### Comparison of films with (110) faces by work function, net spin moment per atom and density of states near the Fermi level

The table lists the work function, net spin moment per atom and density of states near the Fermi level of 13 films with (110) faces, calculated with r2SCAN in the unnamed code. All structures were first relaxed with PBEsol and then used for these calculations.

| crystal | crystal structure | film | work function (eV) | net moment per atom (μB) | DOS within 0.2 eV of the Fermi level (states/eV per atom) |
|---|---|---|---|---|---|
| Fe2CoNi2(110) | I4/mmm | 7.0 Å | 4.592 | 1.816 | 1.0 |
| MnCoNiSi(110) | – | 8 Å, Ni at the surface | 4.772 | 1.244 | 0.5 |
| CoNiPd2(110) | Pmm2 | 8.5 Å | 4.918 | 0.875 | 0.9 |
| Ni5Cu2Pd3(110) | – | 9 Å, Cu at the surface | 4.687 | 0.505 | 1.1 |
| MnFePdSi(110) | F-43m | 8.2 Å | 4.562 | 1.371 | 0.6 |
| Mn2IrGe(110) | F-43m | 4.1 Å | 4.186 | 2.090 | 0.7 |
| Ni5Pd3Pt2(110) | – | 9 Å, Pt at the surface | 5.311 | 0.671 | 1.1 |
| MnCo2Si(110) | – | 8 Å, Co at the surface | 4.626 | 1.303 | 0.5 |
| MnCo2Ni2CuPt2(110) | – | 8 Å, Cu at the surface | 4.915 | 1.254 | 0.7 |
| Fe2CoNiB2(110) | Fmm2 | 5.3 Å | 4.314 | 1.052 | 0.5 |
| FeNi(110) | P4/mmm | 14.0 Å | 4.611 | 1.772 | 0.7 |
| MnCoNiPd(110) | Pmm2 | 6.3 Å | 4.643 | 1.764 | 0.6 |
| Ni5Pd3Ru2(110) | – | 9 Å, Ru at the surface | 4.896 | 0.983 | 1.0 |

The net spin moment per atom broadly decreases as the work function increases across the table. MnCoNiPd(110) is an exception: its work function is larger than that of Fe2CoNiB2(110) (4.643 eV against 4.314 eV), yet its net spin moment per atom is larger (1.764 μB against 1.052 μB). Ni5Cu2Pd3(110) and MnCoNiPd(110) have nearly the same work function, 4.687 eV and 4.643 eV, but clearly different values of net spin moment per atom, 0.505 μB and 1.764 μB. At the top of the net spin moment per atom scale stands Mn2IrGe(110) with 2.090 μB, at the bottom Ni5Cu2Pd3(110) with 0.505 μB.